### Results for crystals that contain scandium: volume per atom and density

For 17 crystals that contain scandium we calculated volume per atom and density with PBEsol, using VASP 6.6.1, and collected the results in the table. The mean atomic mass is fixed by the chemical formula rather than computed.

<table>
<tr><th>crystal</th><th>volume per atom (Å³)</th><th>mean atomic mass (u)</th><th>density (g/cm³)</th></tr>
<tr><td>ScRu3 (I4/mmm)</td><td>14.8</td><td>87.0</td><td>9.80</td></tr>
<tr><td>ScTaPb2O6 (Fm-3m)</td><td>13.3</td><td>73.6</td><td>9.17</td></tr>
<tr><td>ScAg3 (Fm-3m)</td><td>17.7</td><td>92.1</td><td>8.65</td></tr>
<tr><td>GdScO3 (Pnma)</td><td>12.2</td><td>50.0</td><td>6.79</td></tr>
<tr><td>ScAg (CsCl type)</td><td>19.4</td><td>76.4</td><td>6.55</td></tr>
<tr><td>ScTlBr4 (P4/mmm)</td><td>29.4</td><td>94.8</td><td>5.35</td></tr>
<tr><td>ScBr (rock salt)</td><td>20.7</td><td>62.4</td><td>5.00</td></tr>
<tr><td>ScZr (WC type)</td><td>22.9</td><td>68.1</td><td>4.94</td></tr>
<tr><td>Sc3TlAs4 (P-43m)</td><td>29.4</td><td>79.9</td><td>4.50</td></tr>
<tr><td>NaScSe2 (P2_1/m)</td><td>22.6</td><td>56.5</td><td>4.16</td></tr>
<tr><td>ScB2 (P6/mmm)</td><td>9.8</td><td>22.2</td><td>3.74</td></tr>
<tr><td>ScSi (Cmcm)</td><td>17.7</td><td>36.5</td><td>3.43</td></tr>
<tr><td>ScAl3N4 (Cm)</td><td>11.3</td><td>22.7</td><td>3.33</td></tr>
<tr><td>ScAl3N4 (P-43m)</td><td>11.4</td><td>22.7</td><td>3.32</td></tr>
<tr><td>ScAl15N16 (P3m1)</td><td>10.7</td><td>21.1</td><td>3.28</td></tr>
<tr><td>Sc3Al (P4/mmm)</td><td>20.9</td><td>40.5</td><td>3.21</td></tr>
<tr><td>ScAl3 (Cu3Au type)</td><td>16.9</td><td>31.5</td><td>3.10</td></tr>
</table>

There is a tendency for the volume per atom to be larger in crystals whose mean atomic mass is higher. Compare ScRu3 with NaScSe2. With 87.0 u, ScRu3 has a higher mean atomic mass than NaScSe2 (56.5 u), and still its volume per atom of 14.8 Å³ is smaller than that of NaScSe2, which is 22.6 Å³.